Overview of band gaps in crystals that contain bismuth

The following 10 crystals that contain bismuth were calculated with SCAN in GPAW 26.7.0. The table gives their band gaps. Before the present calculations, each structure was relaxed with r2SCAN. The mean atomic mass is computed from the formula and is not an output of the calculations.

```
crystal       structure  band gap (eV)  mean atomic mass (u)
LuPtBi     half-Heusler          0.000                193.01
Ba4BiSb            I4mm          0.000                146.68
Ba4BiSb          P4/mmm          0.000                146.68
NbRuBi     half-Heusler          0.666                134.32
BiBr3            P6_3/m          2.859                112.17
RbBiF4             R-3m          4.973                 61.74
Li3Bi             Fm-3m          0.415                 57.45
CsBiF6              R-3          3.883                 56.98
KBiF4              R-3m          4.979                 54.01
LaAl2BiO6         P-3m1          2.460                 49.78
```

A mean band gap of 4.612 eV is found for the 3 crystals that contain fluorine. The other crystals average 0.914 eV. Ranked by band gap, the crystals largely fall in the reverse order in mean atomic mass, but the match is not exact. RbBiF4 is an exception to this: its band gap is larger than that of LaAl2BiO6 (4.973 eV against 2.460 eV), yet its mean atomic mass is higher (61.74 u against 49.78 u). A further case concerns BiBr3 and Li3Bi. Here BiBr3 has the larger band gap, 2.859 eV against 0.415 eV for Li3Bi, and its mean atomic mass (112.17 u) is still higher than that of Li3Bi (57.45 u).